Calculated electron affinity, minimum direct gap and ionisation energy for films that contain nitrogen

The table below lists the electron affinity, minimum direct gap and ionisation energy of 15 films that contain nitrogen, all calculated with vdW-DF-cx in SIESTA. Structural relaxation was done separately, with PBEsol, before any of these values were calculated.

| crystal | crystal structure | film | electron affinity (eV) | minimum direct gap (eV) | ionisation energy (eV) |
|---|---|---|---|---|---|
| Mg2Be4P3N(010) | Cm | 3.5 Å | 2.9 | 2.533 | 5.3 |
| Ge2N2O(110) | Cmc2_1 | 4.9 Å | 4.6 | 2.163 | 6.6 |
| La2Si3N4O3(100) | P-42_1m | 11.7 Å | 2.0 | 1.996 | 4.0 |
| Si3N4(0001) | P6_3/m | 7.3 Å | 3.9 | 1.845 | 5.7 |
| ZnGeN2(010) | Pna2_1 | 9.6 Å | 4.2 | 1.748 | 5.9 |
| GaN(10-10) | wurtzite | 8.3 Å | 4.0 | 1.737 | 5.7 |
| GaBSbN(11-20) | P3m1 | 3.4 Å | 3.1 | 1.514 | 4.7 |
| InN(11-20) | wurtzite | 3.5 Å | 4.1 | 1.504 | 5.4 |
| B2PN(11-20) | R3m | 5.8 Å | 4.3 | 1.157 | 5.4 |
| Ga2PN(11-20) | R3m | 7.0 Å | 4.1 | 1.127 | 5.2 |
| NbNO(010) | P2_1/c | 5.0 Å | 2.2 | 1.029 | 3.2 |
| Ga3AsPN(010) | Cm | 5.5 Å | 4.6 | 0.959 | 5.2 |
| Sc2AlN3(010) | C2/c | 13.9 Å | 3.4 | 0.719 | 3.8 |
| Y2Sc3N5(110) | I4/mmm | 4.7 Å | 2.4 | 0.398 | 2.8 |
| ScInN2(010) | C2/m | 6.5 Å | 3.9 | 0.343 | 4.2 |

Ge2N2O(110) has the highest ionisation energy in the table (6.6 eV), and Y2Sc3N5(110) has the lowest ionisation energy (2.8 eV). There is a general tendency for the electron affinity to be larger where the ionisation energy is higher, with some exceptions.

Si3N4(0001) doesn't fit that tendency. Its ionisation energy is higher than that of Ga3AsPN(010) (5.7 eV against 5.2 eV), yet its electron affinity is smaller (3.9 eV against 4.6 eV). Likewise for Mg2Be4P3N(010) and ScInN2(010), the ionisation energy is higher for Mg2Be4P3N(010) (5.3 eV, compared with 4.2 eV for ScInN2(010)), and still the electron affinity of Mg2Be4P3N(010) is smaller (2.9 eV, compared with 3.9 eV). Averaged over the 3 crystals that contain scandium, the ionisation energy is 3.6 eV, compared with 5.2 eV for the others.